# Computed elastic constant C44, longitudinal speed of sound and elastic constant C12 of selected crystals that contain scandium

This table collects calculated elastic constant C44, longitudinal speed of sound and elastic constant C12 for 9 crystals that contain scandium. The calculations were carried out in VASP with PBEsol. This type of calculation does not establish that every crystal listed can be made. Some of them exist only on paper.

| crystal | structure | C44 (GPa) | longitudinal speed of sound (km/s) | C12 (GPa) |
|---|---|---|---|---|
| Sc3InN4 | I4/mmm | 150 | 8.4 | 120 |
| Y2Sc3N5 | R-3m | 143 | 8.6 | 99 |
| Sc2GaN3 | P-3m1 | 97 | 8.4 | 133 |
| YScGa2N4 | R-3m | 70 | 7.0 | 143 |
| Sc3InB | Pm-3m | 53 | 6.0 | 40 |
| YScIn2N4 | P3m1 | 52 | 5.5 | 118 |
| K2NaScF6 | Fm-3m | 19 | 5.2 | 20 |
| Sc2CuAgS4 | I-42m | 10 | 4.8 | 77 |
| Cs2ScAgCl6 | P4/mmm | 10 | 3.3 | 19 |

Averaged over the 5 crystals that contain nitrogen, the elastic constant C44 is 102 GPa, compared with 23 GPa for the rest. Crystals whose longitudinal speed of sound is higher mostly turn out to have a higher elastic constant C44 as well. One exception concerns Y2Sc3N5 and Sc3InN4. The longitudinal speed of sound is higher for Y2Sc3N5 (8.6 km/s) than for Sc3InN4 (8.4 km/s), while the elastic constant C44 of Y2Sc3N5, at 143 GPa, is lower than that of Sc3InN4, at 150 GPa.